Calculated lattice parameter b and lattice parameter a for a set of crystals of space group I2_12_12_1 that contain oxygen

The table below collects the lattice parameter b and lattice parameter a of 8 crystals of space group I2_12_12_1 that contain oxygen, all of which were calculated at the SevenNet-l3i5 level with SevenNet 0.13.0.

| crystal | b (Å) | a (Å) |
|---|---|---|
| PNO | 4.8489 | 4.524 |
| LaZrNO2 | 5.9458 | 5.918 |
| LaHfNO2 | 5.8918 | 5.873 |
| LaGeNO2 | 5.5995 | 5.550 |
| LaTiNO2 | 5.6554 | 5.650 |
| MgZnSiO4 | 6.9850 | 6.569 |
| SbNO | 5.9293 | 5.317 |
| AsNO | 5.2164 | 4.884 |

On the whole, the lattice parameter b and the lattice parameter a rise together: where the lattice parameter b is larger, the lattice parameter a is usually larger too. One pair that goes against it is SbNO and LaTiNO2. Although SbNO has the larger lattice parameter b, 5.9293 Å compared with 5.6554 Å, its lattice parameter a of 5.317 Å is smaller than the 5.650 Å of LaTiNO2. In the sequence PNO 4.8489 Å, AsNO 5.2164 Å, SbNO 5.9293 Å, which differs only in one element taken from successive rows of a group, the lattice parameter b increases monotonically. Of the crystals in the table, MgZnSiO4 has the largest lattice parameter b, at 6.9850 Å, while PNO has the smallest, at 4.8489 Å.